## Table of volume per atom and density: crystals of space group P4_2/m

Using VASP 6.6.1 at the PBE level, I obtained the volume per atom and density of 9 crystals of space group P4_2/m, as listed below. I did not calculate the mean atomic mass. It is fixed by the chemical formula alone.

```
crystal   volume per atom (Å³)  mean atomic mass (u)  density (g/cm³)
PdPtSe2                  20.56                114.86              9.3
Pd3PtSe4                 20.56                103.78              8.4
PdS                      17.59                 69.24              6.5
B                         6.89                 10.81              2.6
Si                       18.05                 28.09              2.6
P                        20.24                 30.97              2.5
MgH2                     10.25                  8.77              1.4
LiBe3H6                   7.00                  4.00              0.9
Li                       20.10                  6.94              0.6
```

Of the crystals in the table, 3 contain palladium. Their mean volume per atom is 19.57 Å³, against 13.76 Å³ for the remaining ones. In most cases, the crystal with the higher mean atomic mass also has the larger volume per atom. The tendency does not hold for PdS and Li: although the mean atomic mass of PdS (69.24 u) is higher than that of Li (6.94 u), the volume per atom of PdS (17.59 Å³) is smaller than that of Li (20.10 Å³).